Calculations with PBE+D3 in Quantum ESPRESSO gave the band gaps of the 7 crystals that contain oxygen in this table. All crystal structures had first been relaxed with PBEsol. The mean atomic mass is not a calculated result. It follows from the formula.

\begin{tabular}{lrr}
\hline
crystal & mean atomic mass (u) & band gap (eV) \\
\hline
Li2CO3 (P2\_1/m) & 12.3 & 4.980 \\
MgZn2O3 (Imm2) & 33.8 & 1.523 \\
CsCuO2 (Cmcm) & 57.1 & 1.074 \\
Li5BiO (F-43m) & 37.1 & 0.164 \\
Sr2AgIO6 (Fm-3m) & 50.6 & 0.000 \\
Ca2AgIO6 (Fm-3m) & 41.1 & 0.000 \\
Ba2AgIO6 (Fm-3m) & 60.5 & 0.000 \\
\hline
\end{tabular}

Averaged over the 3 crystals that contain iodine, the band gap is 0.000 eV, against 1.935 eV for the others. Crystals with a higher mean atomic mass mostly have a smaller band gap. Compare CsCuO2 and Ca2AgIO6: CsCuO2 has the higher mean atomic mass (57.1 u, 41.1 u), but the larger band gap (1.074 eV, 0.000 eV).

Calculated with PBE+D3, a band gap is usually smaller than the measured one.